This table gives 6 crystals of space group Pmm2 that contain oxygen with their band gap and maximum atomic spin moment, calculated in VASP with r2SCAN. Relaxation of the structures was done earlier, with rev-vdW-DF2. The mean atomic mass column comes from the formula, not from the calculations.

\begin{tabular}{lrrr}
\hline
crystal & band gap (eV) & max. spin moment of an atom (μB) & mean atomic mass (u) \\
\hline
CrAlCl2O2 & 1.90 & 2.90 & 30 \\
Cr4S3Br4O & 0.54 & 3.08 & 53 \\
Cr4S3I4O & 0.42 & 3.10 & 69 \\
TiMnBr2O2 & 0.26 & 4.45 & 49 \\
Cr4S3Cl4O & 0.54 & 3.09 & 38 \\
Cr4Te3Cl4O & 0.00 & 3.56 & 62 \\
\hline
\end{tabular}

The maximum atomic spin moment of TiMnBr2O2, 4.45 μB, is the largest in the table. That of CrAlCl2O2, 2.90 μB, is the smallest. On the whole, maximum atomic spin moment runs against band gap: the larger the band gap, the smaller the maximum atomic spin moment, with exceptions. TiMnBr2O2 and Cr4Te3Cl4O go against this: TiMnBr2O2 has the larger band gap (0.26 eV against 0.00 eV) but the larger maximum atomic spin moment (4.45 μB against 3.56 μB). Maximum atomic spin moment averages 3.09 μB over the 3 crystals that contain sulfur and 3.64 μB over the remaining ones.